**Calculated elastic constant C11, elastic constant C33 and lattice parameter a of crystals of space group I-4 that contain selenium**

Calculations with PET-OMAD-S in UPET gave the elastic constant C11, elastic constant C33 and lattice parameter a of 14 crystals of space group I-4 that contain selenium. These values are collected in the table.

```
crystal     C11 (GPa)  C33 (GPa)  a (Å)
ZnAlInSe4          54         53  5.529
ZnGaInSe4          57         53  5.532
GaCuSiSe4          67         68  5.546
AlAgSiSe4          52         58  5.660
GaAuSiSe4          55         64  5.716
AlInCdSe4          46         47  5.719
HgAl2Se4           52         53  5.730
MoSnSe4            19         25  5.743
AlPSe4             34         34  5.778
HfHg2Se4           35         31  5.778
ZnHgSnSe4          40         48  5.787
InTlCu2Se4         70         73  5.801
GaAgSiSe4          52         53  5.815
In2HgSe4           39         46  5.857
```

The elastic constant C33 is highest for InTlCu2Se4 and lowest for MoSnSe4. The values are 73 GPa and 25 GPa. Where the elastic constant C11 is higher, the elastic constant C33 is mostly higher too. ZnGaInSe4 and AlAgSiSe4 break the tendency. With 57 GPa, the elastic constant C11 of ZnGaInSe4 is higher than the 52 GPa of AlAgSiSe4. Its elastic constant C33, 53 GPa, is lower than the 58 GPa of AlAgSiSe4. Averaged over the 4 crystals that contain silicon, the elastic constant C33 is 61 GPa. Averaged over the others, it is 46 GPa.